What follows is a table of formation energy and volume per atom for 9 crystals that contain tungsten, computed with r2SCAN+D3(BJ) in VASP. Mean atomic masses are taken from the formulas rather than calculated.

```
crystal,mean atomic mass (u),formation energy (eV/atom),volume per atom (Å³)
WMo3Se4S4 (Cm),76,-0.878,19.270
W3MoSe4S4 (Pm),91,-0.821,19.226
HfW2MoSe8 (P1),106,-0.751,21.235
WMo3Se8 (Imm2),92,-0.719,20.484
W4Te3Se5 (P3m1),126,-0.386,22.282
W3SnSe8 (Imm2),108,-0.353,22.105
ReWTe2S2 (Pmn2_1),115,-0.349,21.606
W3SnTe4S4 (P3m1),109,-0.340,22.730
W4Te7Se (Pm),142,-0.149,25.457
```

There is a tendency for volume per atom and formation energy to rise together: where the volume per atom is larger, the formation energy is usually higher too. Against the tendency, W4Te3Se5 and ReWTe2S2 stand the other way round in formation energy: W4Te3Se5 has the larger volume per atom (22.282 Å³ vs. 21.606 Å³), but a formation energy of -0.386 eV/atom, which is lower than -0.349 eV/atom. For W3MoSe4S4 the volume per atom is 19.226 Å³, the smallest in the set, whereas W4Te7Se reaches 25.457 Å³, the largest.